Calculations with HSE06@PBE in GPAW give the minimum direct gap and ionisation energy shown here. The set holds 9 films that contain phosphorus. Before these calculations, the crystal structures had been relaxed with another method, PBE.

| crystal | crystal structure | film | minimum direct gap (eV) | ionisation energy (eV) |
|---|---|---|---|---|
| Al2GaP2N(100) | I-4m2 | 3.7 Å | 2.281 | 5.630 |
| LiMgP(10-10) | P-62m | 11.3 Å | 1.530 | 4.237 |
| Li4CdP2(11-20) | R-3m | 6.6 Å | 1.741 | 4.699 |
| AlGaInP3(11-20) | P3m1 | 8.0 Å | 2.342 | 5.910 |
| Al2SbP(010) | Cm | 10.4 Å | 1.492 | 5.566 |
| GaAlP2(100) | P-4m2 | 17.5 Å | 2.334 | 5.962 |
| Al2Ga2PN3(110) | Fmm2 | 9.5 Å | 1.793 | 5.046 |
| BP(110) | zinc blende | 6.4 Å | 2.344 | 6.215 |
| AlGa2SbP2(010) | – | 12 Å, Sb at the surface | 1.139 | 4.600 |

There is a tendency here. Crystals with a larger minimum direct gap mostly show a higher ionisation energy too. Not every crystal fits. Li4CdP2(11-20) has a larger minimum direct gap than Al2SbP(010) (1.741 eV against 1.492 eV), but a lower ionisation energy (4.699 eV against 5.566 eV).